Table of refractive index at 589 nm, onset of strong absorption and median optical transition energy for crystals of three elements

Below are the refractive index at 589 nm, onset of strong absorption and median optical transition energy of 6 crystals of three elements. They were calculated, not measured. The method was mTASK, and the program was VASP. The geometries come from a prior relaxation with r2SCAN. The mean atomic mass depends only on the formula. It is not an output of the calculations.

| crystal | structure | refractive index at 589 nm | onset of absorption above 10 per μm (eV) | mean atomic mass (u) | median optical transition energy (eV) |
|---|---|---|---|---|---|
| CdSnP2 | P-4m2 | 3.2 | 2.1 | 73.27 | 5.033 |
| CdGeP2 | P-4m2 | 3.0 | 2.4 | 61.75 | 5.071 |
| CdSiP2 | P-4m2 | 2.9 | 3.5 | 50.61 | 5.639 |
| CsPbI3 | Cmcm | 2.0 | 3.9 | 144.16 | 6.341 |
| ZnGeO3 | R3c | 1.9 | 5.0 | 37.20 | 12.157 |
| ZnSiO3 | R3c | 1.8 | 7.4 | 28.29 | 14.902 |

Sorted by refractive index at 589 nm, the table starts with ZnSiO3 at 1.8. It ends with CdSnP2 at 3.2. Ranking the crystals by median optical transition energy gives exactly their ranking by refractive index at 589 nm turned around.